Calculated outward shift of the neighbours and maximum shift of a host atom of magnesium vacancies

Calculations with SIESTA 5.4.2 at the PBEsol level furnish the outward shift of the neighbours and maximum shift of a host atom of the 7 magnesium vacancies collected in the following table.

```
crystal    crystal structure                                                                 defect  mean outward shift of neighbours (Å)  max. shift of a host atom (Å)
Na2MgC2O6                R-3                                           Mg vacancy, cell of 43 atoms                                 0.197                           0.25
MgZnO2                   R3m                                           Mg vacancy, cell of 27 atoms                                 0.154                           0.16
MgF2                P4_2/mnm                                           Mg vacancy, cell of 23 atoms                                 0.128                           0.16
Mg2Si           antifluorite                                           Mg vacancy, cell of 23 atoms                                 0.039                           0.11
Mg5Pb                    R32                   Mg vacancy (next to 9 Mg and 3 Pb), cell of 23 atoms                                -0.024                           0.05
Mg5In                  P-62m                   Mg vacancy (next to 3 In and 9 Mg), cell of 35 atoms                                -0.036                           0.09
MgHgSe2                   Cm  Mg vacancy, +2% biaxial strain in the (10-10) plane, cell of 35 atoms                                -0.250                           0.40
```

As far as these crystals are concerned, the outward shift of the neighbours and the maximum shift of a host atom seem to vary independently. No crystal in the table exceeds the Mg vacancy in MgHgSe2 in maximum shift of a host atom (0.40 Å), and none falls below the Mg vacancy in Mg5Pb (0.05 Å).